### Crystals with the wurtzite structure: band gap, lattice parameter c and density

We calculated the band gap, lattice parameter c and density of 10 crystals with the wurtzite structure. The method was rVV10, and the program was Quantum ESPRESSO.

```
crystal  band gap (eV)  c (Å)  density (g/cm³)
AlAs              1.53   6.69             3.54
GeTe              0.39   6.33             4.65
ZnSe              0.92   6.68             5.02
GaSb              0.00   7.24             5.27
CdSe              0.28   7.16             5.36
GaN               1.54   5.27             5.83
InN               0.00   5.83             6.53
HgSe              0.00   7.28             7.46
MoN               0.00   6.27             7.51
WN                0.00   6.53            13.55
```

The band gap drops steadily along ZnSe 0.92 eV, CdSe 0.28 eV, HgSe 0.00 eV. Only one element changes, moving down a single group. In this table, the density mostly falls as the band gap rises. A few crystals may depart from this. Compare GaN with GeTe. The band gap is 1.54 eV for GaN and 0.39 eV for GeTe. The density, however, is 5.83 g/cm³ for GaN and 4.65 g/cm³ for GeTe, so that of GaN is higher.